## Calculated band gaps for a set of crystals that contain titanium

The table below lists the band gaps of 8 crystals that contain titanium, calculated with LDA in Quantum ESPRESSO. The structures were not relaxed with the method used for these calculations. They come from an earlier relaxation with r2SCAN+D3(BJ). Keep in mind that the mean atomic mass is taken from the formula and is not an output of the calculations.

| crystal | structure | band gap (eV) | mean atomic mass (u) |
|---|---|---|---|
| TiSn3Se7S | Pm | 0.0 | 82.4 |
| TiSnSe3S | Pm | 0.0 | 72.6 |
| Ti2TeSe2S | P3m1 | 0.0 | 68.9 |
| TiZnAs2S8 | C2 | 0.3 | 43.3 |
| TiCl2F2 | Cmmm | 1.1 | 31.4 |
| TiBr3Cl | C2 | 1.6 | 64.6 |
| TiBr2Cl2 | C2 | 1.7 | 55.7 |
| TiCl4 | C2/c | 2.2 | 37.9 |

- If we split the table into crystals that contain sulfur and those that do not, the 4 in the first group have a mean band gap of 0.1 eV and the rest a mean of 1.7 eV.
- Sorting the table by band gap shows the mean atomic mass mostly decreasing as the band gap increases.
- The rule does not hold for every pair. Although TiBr3Cl has the larger band gap (1.6 eV, compared with 0.3 eV for TiZnAs2S8), its mean atomic mass of 64.6 u is higher than the 43.3 u of TiZnAs2S8.